### Computed maximum zone-centre phonon frequency without LO shift, Young's modulus and minimum optical phonon frequency of crystals of space group P2_1 that contain germanium

Given below: maximum zone-centre phonon frequency without LO shift, Young's modulus and minimum optical phonon frequency of 15 crystals of space group P2_1 that contain germanium. All values were calculated with MACE-MPA-0, using MACE.

| crystal | max. phonon at Γ, no LO shift (cm⁻¹) | Young's modulus (GPa) | min. optical phonon at Γ (cm⁻¹) |
|---|---|---|---|
| Ge4SnPb | 220.84 | 62 | 47 |
| Ge4SnC | 471.53 | 66 | 57 |
| CoPdGe2 | 244.47 | 95 | 71 |
| CoPtSiGe | 363.29 | 99 | 74 |
| FePtSiGe | 377.42 | 104 | 66 |
| CoPdSiGe | 383.98 | 120 | 93 |
| Ni2SiGe | 338.89 | 122 | 113 |
| PdRuGe2 | 237.58 | 141 | 78 |
| CoIrGe2 | 275.62 | 141 | 72 |
| MnMoGe2 | 240.65 | 150 | 88 |
| NiRuGe2 | 249.82 | 160 | 99 |
| Ni4Si3Ge | 365.63 | 182 | 98 |
| CrFeSiGe | 356.86 | 206 | 106 |
| CrMoSiGe | 372.66 | 235 | 106 |
| MnCoSiGe | 345.58 | 241 | 129 |

The minimum optical phonon frequency tends to be higher where the Young's modulus is higher. An exception: the Young's modulus of Ni4Si3Ge is higher than that of Ni2SiGe (182 GPa against 122 GPa), but its minimum optical phonon frequency is lower (98 cm⁻¹ against 113 cm⁻¹). The Young's modulus is highest for MnCoSiGe (241 GPa) and lowest for Ge4SnPb (62 GPa).